Density, volume per atom and formation energy of crystals that contain aluminium

We calculated the density, volume per atom and formation energy of 14 crystals that contain aluminium. The method was PET-MAD-S 1.6. The calculations ran in UPET. The mean atomic mass was not calculated. It is taken from the formula.

| crystal | density (g/cm³) | volume per atom (Å³) | mean atomic mass (u) | formation energy (eV/atom) |
|---|---|---|---|---|
| Nb3AlC2 (P6_3/mmc) | 6.75 | 13.53 | 55 | -0.670 |
| TiNbAl4 (Amm2) | 4.36 | 15.79 | 41 | -0.445 |
| Sc4AlInN6 (C2/m) | 5.08 | 11.06 | 34 | -1.662 |
| Sc2AlAs3 (P-6m2) | 4.64 | 20.37 | 57 | -0.992 |
| Al6Sb3AsP2 (P31m) | 3.64 | 25.27 | 55 | -0.393 |
| AlGa2N3 (Cm) | 5.22 | 11.05 | 35 | -0.999 |
| Al4AsN3 (R3m) | 3.49 | 13.37 | 28 | -1.059 |
| Al3GaIn4N8 (Cm) | 5.78 | 12.97 | 45 | -0.678 |
| AlH2F (P4/mmm) | 1.95 | 10.20 | 12 | -1.238 |
| Al7GaP8 (R3m) | 2.57 | 20.48 | 32 | -0.711 |
| InAlN2 (C2/m) | 6.67 | 10.57 | 42 | -0.504 |
| LiAlAg2 (Pm-3m) | 6.63 | 15.63 | 62 | -0.169 |
| AlIn3AsP3 (Aem2) | 4.49 | 24.91 | 67 | -0.449 |
| YAl2Ge2 (P-3m1) | 4.61 | 20.75 | 58 | -0.497 |

The formation energy ranges from -1.662 eV/atom for Sc4AlInN6 to -0.169 eV/atom for LiAlAg2. As a rule, a higher mean atomic mass goes with a higher formation energy in this table. Compare Sc2AlAs3 with TiNbAl4. Sc2AlAs3 has a mean atomic mass of 57 u, TiNbAl4 one of 41 u. Still, Sc2AlAs3 has a lower formation energy, with -0.992 eV/atom against -0.445 eV/atom. Compare YAl2Ge2 with Al6Sb3AsP2. The mean atomic mass is 58 u for YAl2Ge2 and 55 u for Al6Sb3AsP2. YAl2Ge2 thus has the higher mean atomic mass. Its formation energy is nevertheless lower, with -0.497 eV/atom versus -0.393 eV/atom. This is another exception. Averaged over the 5 crystals that contain nitrogen, the formation energy is -0.980 eV/atom. Averaged over the others, it is -0.618 eV/atom.